**The mean nearest-neighbour distance and density of crystals that contain cobalt**

The following table gathers calculated mean nearest-neighbour distance and density for 9 crystals that contain cobalt. The calculations were performed in VASP at the LDA level. The column giving the mean atomic mass is derived from the formula, not from the calculations.

\begin{tabular}{lrrr}
\hline
crystal & mean atomic mass (u) & mean nearest-neighbour distance (Å) & density (g/cm³) \\
\hline
Ti2Co5Ir (Amm2) & 73 & 2.446 & 10.67 \\
Fe3Co2Pd2 (R3m) & 71 & 2.454 & 10.08 \\
CoPd (P-3m1) & 83 & 2.463 & 11.13 \\
CoNi4Si10 (I4/m) & 38 & 2.297 & 5.04 \\
TaAlCoAg (F-43m) & 94 & 2.647 & 10.90 \\
CoPd (R-3m) & 83 & 2.579 & 11.08 \\
CoAuPb4 (I422) & 181 & 2.897 & 13.50 \\
TiCoSi (Pnma) & 45 & 2.353 & 6.03 \\
Zn3CoAu (P3m1) & 90 & 2.426 & 10.43 \\
\hline
\end{tabular}

The mean nearest-neighbour distance is largest for CoAuPb4, with 2.897 Å, and smallest for CoNi4Si10, with 2.297 Å. The mean nearest-neighbour distance and the density broadly rise together: where the one is larger, the other is usually higher as well. Compare TaAlCoAg with CoPd (P-3m1). With 2.647 Å against 2.463 Å, TaAlCoAg has a larger mean nearest-neighbour distance, yet its density of 10.90 g/cm³ is lower than the 11.13 g/cm³ of CoPd (P-3m1).

LDA usually gives volumes slightly smaller than measured, and hence densities slightly too high.